**Crystals of four elements and their computed elastic constant C12, elastic constant C33 and elastic constant C11**

Using VASP 6.6.1 with PBE, the elastic constant C12, elastic constant C33 and elastic constant C11 were calculated for 14 crystals of four elements, and the table below presents them side by side.

| crystal | structure | C12 (GPa) | C33 (GPa) | C11 (GPa) |
|---|---|---|---|---|
| Ge2SnTeSe2 | P3m1 | 22 | 36 | 85 |
| Sc3CuSe2S3 | P-62m | 57 | 55 | 68 |
| NaLaPI | P4/mmm | 43 | 63 | 95 |
| AlGaIn2As4 | P-42m | 39 | 77 | 79 |
| ZnCd2HgS4 | P3m1 | 43 | 101 | 78 |
| NbPbAsO6 | P312 | 120 | 104 | 213 |
| TiGe2SnO6 | R3m | 120 | 140 | 213 |
| MgZnCd2O4 | P3m1 | 77 | 181 | 133 |
| Ba2CaWO6 | I4/m | 74 | 216 | 182 |
| LuSc2AlO6 | R3 | 147 | 253 | 313 |
| TiSnPb2O6 | P4/mmm | 102 | 260 | 275 |
| BaCaSn2O6 | P4/mmm | 83 | 269 | 264 |
| Mg2ZnCdO4 | R3m | 98 | 283 | 247 |
| Nb2MoCN2 | P-6m2 | 205 | 712 | 546 |

Nb2MoCN2 stands out with an elastic constant C33 of 712 GPa, the highest in the table, while the elastic constant C33 of Ge2SnTeSe2, at 36 GPa, is the lowest. The table suggests that the elastic constant C33 follows the elastic constant C11 in the same direction, so that a higher elastic constant C11 generally goes along with a higher elastic constant C33. A counterexample is provided by LuSc2AlO6, whose elastic constant C11 of 313 GPa is higher than the 247 GPa of Mg2ZnCdO4, while its elastic constant C33 (253 GPa) is nevertheless lower than the 283 GPa of Mg2ZnCdO4. Ge2SnTeSe2 and ZnCd2HgS4 also do not follow the pattern, since Ge2SnTeSe2 has the higher elastic constant C11 of the two, 85 GPa to 78 GPa, while its elastic constant C33 of 36 GPa is lower than the 101 GPa of ZnCd2HgS4.